The table below gives the elastic constant C33, elastic constant C11 and elastic constant C12 of 17 crystals that contain scandium, which I calculated with PET-OMat-S in UPET 0.3.1.

```
crystal     structure  C33 (GPa)  C11 (GPa)  C12 (GPa)
Sc3AlCu2       P4/mmm     104.74      114.7      62.86
Sc2MnSiN4       P-6m2     108.68      103.1     216.78
ScNbSn4          I422     120.56      101.1      65.20
ScTaFe3Pt3      P-4m2     163.33      176.9     116.79
Sc2Ni2SnTe        R3m     166.47      165.5      50.36
Sc2FeNiO6          R3     210.10      247.0     148.25
ScTi2N       P6_3/mmc     212.45      204.5      73.14
Ba2ScTaO6      P4/mmm     223.75      288.4      85.18
ScAl2In3N6       P31m     256.33      237.2     104.45
ScAl2Ga3N6       P31m     289.03      306.9     121.32
Sc5GaN6         P-6m2     295.63      217.2     146.93
Ca2ScVO6       P4/mmm     300.18      285.6      82.42
Y3Sc2InN6        P3m1     325.00      319.7      95.49
ScTaC2       P6_3/mmc     329.45      403.6     110.07
LaSc2N3         P-3m1     343.58      268.4      86.99
YSc3GaN5          R3m     379.14      346.6     120.25
Sc4Al2InN7        R3m     419.71      384.2     124.11
```

At the top end of elastic constant C11 is ScTaC2 with 403.6 GPa. At the bottom end is ScNbSn4 with 101.1 GPa. Where the elastic constant C11 is higher, the elastic constant C33 tends to be higher too. The tendency does not hold for Ba2ScTaO6 and Sc5GaN6. Although Ba2ScTaO6 has the higher elastic constant C11, 288.4 GPa compared with 217.2 GPa, its elastic constant C33 of 223.75 GPa is lower than the 295.63 GPa of Sc5GaN6.